## The densities of states near the Fermi level of crystals of space group P4/mmm from calculation

For 15 crystals of space group P4/mmm I computed the densities of states near the Fermi level with LDA. The calculations were carried out in VASP 6.6.1, and the table summarizes the results. For the geometries, I used structures relaxed beforehand with a different method, r2SCAN. I obtained the mean atomic mass from the chemical formula alone, not from the calculations.

| crystal | mean atomic mass (u) | DOS within 0.2 eV of the Fermi level (states/eV per atom) |
|---|---|---|
| SrTiRu2O6 | 43 | 0.90 |
| In4AuPd | 127 | 0.35 |
| Ca2YPC | 42 | 0.17 |
| Ba2VInO6 | 54 | 0.09 |
| In4CoPd | 104 | 0.63 |
| NbAl6Mo | 44 | 0.51 |
| In6Ni | 107 | 0.49 |
| Ca2TaSnO6 | 48 | 0.43 |
| In6Rh | 113 | 0.49 |
| Al5Ag3 | 57 | 0.34 |
| Al4CuRh | 46 | 0.47 |
| KCu4S3 | 49 | 0.48 |
| NbCo6Mo | 68 | 1.18 |
| Mg2TaPt3 | 136 | 0.42 |
| Ba2TaSnO6 | 67 | 0.07 |

Knowing the mean atomic mass of a crystal here gives no clear indication of its density of states near the Fermi level. I find the highest density of states near the Fermi level for NbCo6Mo (1.18 states/eV per atom) and the lowest density of states near the Fermi level for Ba2TaSnO6 (0.07 states/eV per atom).